## Calculated effective hole mass, minimum direct gap and effective electron mass: sheets that contain tin

In Quantum ESPRESSO, we ran rev-vdW-DF2 calculations on 6 sheets that contain tin. The table holds the resulting effective hole mass, minimum direct gap and effective electron mass.

```
crystal             form  hole mass (mₑ)  minimum direct gap (eV)  electron mass (mₑ)
Ge2Sn2TeS3  single layer             0.8                     0.90               0.225
Sn2SbS2I3       2 layers             1.7                     0.96               0.326
PtSnS4      single layer             0.5                     1.69               0.508
PtSn2S6     single layer             0.5                     1.81               0.761
SnPS3       single layer             0.5                     1.85               0.770
V2Sn3O8         2 layers             1.3                     2.14               2.617
```

Of all crystals in the table, V2Sn3O8 has the largest minimum direct gap (2.14 eV), and Ge2Sn2TeS3 has the smallest minimum direct gap (0.90 eV). Every crystal has the same rank in effective electron mass as in minimum direct gap.